Calculated values of band gap, lattice parameter a and minimum optical phonon frequency are tabulated for 9 crystals of space group I-4m2. The method is optB88-vdW and the program CP2K 2026.2.

```
crystal    band gap (eV)   a (Å)  min. optical phonon at Γ (cm⁻¹)
YSc2InN4             0.8  4.6792                              135
AlGa2As2P            0.9  4.0177                              101
Al3As2P              1.7  3.9990                               96
AlIn2Sb2P            0.0  4.4425                               52
In3As2P              0.0  4.3446                               42
Sc2GeTe4             0.3  5.9400                              -56
GeBi2Te4             0.0  6.3158                             -109
GeSb2Se4             0.0  5.8188                             -134
GeSb2S4              0.0  5.5748                             -183
```

YSc2InN4 has the highest minimum optical phonon frequency in the table (135 cm⁻¹) and GeSb2S4 the lowest (-183 cm⁻¹). Where the band gap is larger, the minimum optical phonon frequency is mostly higher too. Al3As2P and YSc2InN4 go against this: Al3As2P has the larger band gap (1.7 eV against 0.8 eV), yet its minimum optical phonon frequency is lower (96 cm⁻¹ against 135 cm⁻¹).

Any negative number among the tabulated phonon frequencies represents an imaginary frequency. Hence the structure is not stable in this arrangement.